**Results for shear modulus and transverse speed of sound of crystals of four elements**

The shear modulus and transverse speed of sound of 11 crystals of four elements were calculated with SevenNet-0+D3(BJ) by means of SevenNet. The values are reported in the table below. Unlike the other quantities, the mean atomic mass follows from the formula and is not a calculated result.

```
crystal	structure	shear modulus (GPa)	mean atomic mass (u)	transverse speed of sound (km/s)
Cd2HgSeS2	Imm2	9.89	94.75	1.294
Sc2Sb2Te5Se	R3m	13.38	105.04	1.491
ScGaIn2O6	R-3	61.40	44.03	3.165
Zn5HgSe2S4	Cm	22.42	67.81	2.069
LuScSi2O7	C2	64.79	35.28	3.646
Lu4NbGaO10	Cc	39.49	63.91	2.289
MgZnCd2S4	P3m1	18.40	55.34	2.145
HfTi2SiO8	C2/m	107.77	35.86	4.307
KLaSn2O6	Amm2	75.66	51.14	3.478
TaNbGa2O8	Cm	57.28	45.11	3.122
Li3PSe2S2	Fmm2	5.90	34.23	1.449
```

Crystals with a higher shear modulus tend to have a higher transverse speed of sound as well. The tendency does not hold for Cd2HgSeS2 and Li3PSe2S2. Here Cd2HgSeS2 has the higher shear modulus (9.89 GPa, against 5.90 GPa for Li3PSe2S2), but its transverse speed of sound, 1.294 km/s, is lower than the 1.449 km/s found for Li3PSe2S2. A mean transverse speed of sound of 3.335 km/s is obtained for the 6 crystals that contain oxygen, as compared with 1.690 km/s for the others.